I ran PBEsol calculations in PySCF 2.15.1 for 10 films that contain sulfur, and the table below gives the electron affinity and minimum direct gap that came out of them. I should add that the structures used here had already been relaxed with PBE.

\begin{tabular}{lrrrr}
\hline
crystal & crystal structure & film & electron affinity (eV) & minimum direct gap (eV) \\
\hline
Hg3TeSeS(11-20) & P3m1 & 8.9 Å & 4.483 & 0.7 \\
SnS(010) & Pnma & 8.1 Å & 4.177 & 1.1 \\
Cd2SeS(11-20) & R3m & 6.4 Å & 4.144 & 1.6 \\
CdHgS2(11-20) & R3m & 4.2 Å & 4.093 & 1.7 \\
CdS(110) & zinc blende & 4.2 Å & 3.986 & 2.1 \\
SnPb2TeS2(11-20) & P3m1 & 6.5 Å & 3.811 & 0.7 \\
Zn2SeS(10-10) & P6\_3mc & 3.4 Å & 3.577 & 2.2 \\
Pb5Se4S(010) & Immm & 12.4 Å & 3.562 & 1.0 \\
Pb3SeS2(11-20) & P-3m1 & 4.3 Å & 3.191 & 1.8 \\
La2Se2S(11-20) & P-6m2 & 7.0 Å & 2.801 & 0.5 \\
\hline
\end{tabular}

Sorting the table by minimum direct gap does not bring the electron affinity into any recognisable order. Hg3TeSeS(11-20) comes out with the largest electron affinity in the table (4.483 eV), and La2Se2S(11-20) with the smallest electron affinity (2.801 eV).